Calculated ionisation energy and mean nearest-neighbour distance are tabulated for 10 films with (11-20) faces. Calculations were done with PBE in VASP.

```
crystal             crystal structure                   film  ionisation energy (eV)  mean nearest-neighbour distance (Å)
GeTe(11-20)                       R3m                 12.7 Å                   4.761                                 2.81
CeAg2As2(11-20)                 P-3m1                  6.5 Å                   4.192                                 2.70
Cd3Hg3Te2S4(11-20)                  –  7 Å, S at the surface                   5.586                                 2.64
In5As4P(11-20)                    R3m                  8.7 Å                   4.966                                 2.63
In2SbP(11-20)                    P3m1                  4.4 Å                   5.223                                 2.59
In5As2P3(11-20)                   R3m                  8.6 Å                   5.095                                 2.59
AlInSbP(11-20)                   P3m1                  6.4 Å                   4.923                                 2.52
Al2Ga3As3P2(11-20)                R3m                  4.0 Å                   5.489                                 2.37
MgZn2HgO4(11-20)                 P3m1                  5.0 Å                   5.628                                 1.94
MgRuN2(11-20)                     R3m                  9.8 Å                   3.796                                 1.91
```

No clear relation between the ionisation energy and the mean nearest-neighbour distance is seen in this table. The ionisation energy ranges from 3.796 eV for MgRuN2(11-20) to 5.628 eV for MgZn2HgO4(11-20).